Calculated with PBEsol in the unnamed code, the ionisation energy, mean nearest-neighbour distance and band gap of 14 films with (11-20) faces are collected in the table below.

```
crystal	crystal structure	film	ionisation energy (eV)	mean nearest-neighbour distance (Å)	band gap (eV)
HfTiCo2Sb2(11-20)	R3m	8.4 Å	4.253	2.44	0.173
ScGaCu2O4(11-20)	P-3m1	7.7 Å	4.367	1.86	0.933
MgBe2As2(11-20)	P-3m1	7.5 Å	4.838	2.32	1.062
Ga4SbAsP2(11-20)	R3m	10.0 Å	4.878	2.40	0.575
In3AsPN(11-20)	P3m1	6.0 Å	5.014	2.34	0.506
Ga2BSbAs2(11-20)	P3m1	3.9 Å	5.138	2.23	1.225
Zn4HgTe2Se3(11-20)	R3m	6.2 Å	5.385	2.48	1.522
GaAgBrN(11-20)	R3m	5.0 Å	5.519	2.08	0.679
MgCdTe2(11-20)	P3m1	6.9 Å	5.634	2.75	2.188
ZnCdSe2(11-20)	P3m1	10.3 Å	5.718	2.46	1.562
ZnSe(11-20)	wurtzite	4.0 Å	6.011	2.36	2.763
Mg2Zn2SeS3(11-20)	P3m1	3.9 Å	6.257	2.30	3.042
KClO3(11-20)	R3m	8.6 Å	6.445	1.75	5.301
MgPbO3(11-20)	R3c	10.8 Å	6.970	2.06	0.882
```

The highest ionisation energy in the table belongs to MgPbO3(11-20) (6.970 eV), the lowest to HfTiCo2Sb2(11-20) (4.253 eV). Where band gap is larger, ionisation energy is usually higher too. One exception: MgCdTe2(11-20) has the larger band gap (2.188 eV against 0.882 eV for MgPbO3(11-20)), yet its ionisation energy (5.634 eV) is lower than that of MgPbO3(11-20) (6.970 eV). Splitting the table, the 3 crystals that contain antimony average 4.756 eV in ionisation energy, while the remaining ones average 5.651 eV.